The table below lists the extinction coefficient at 193 nm and reflectance at 589 nm of 7 crystals of three elements, all calculated with r2SCAN (shifted to the r2SCANh gap) in VASP 6.6.1.

| crystal | extinction coefficient at 193 nm | reflectance at 589 nm (%) |
|---|---|---|
| ZnSiO3 (R3c) | 0.1 | 8.8 |
| Ba2SnO4 (I4/mmm) | 0.4 | 10.6 |
| LiVO3 (R-3) | 0.8 | 17.6 |
| VCuO3 (R-3) | 1.3 | 55.4 |
| CuBSe2 (I-42d) | 1.3 | 26.0 |
| VAgO3 (R-3) | 1.4 | 25.1 |
| VAuO3 (R-3) | 1.4 | 37.5 |

Averaged over the 4 crystals that contain vanadium, the extinction coefficient at 193 nm is 1.2. For the rest it is 0.6. There is a rough trend that the reflectance at 589 nm is higher where the extinction coefficient at 193 nm is higher. The trend breaks for VAgO3 and VCuO3. VAgO3 has an extinction coefficient at 193 nm of 1.4 and VCuO3 one of 1.3, yet the reflectance at 589 nm is 25.1 % for VAgO3 and 55.4 % for VCuO3, so lower for VAgO3.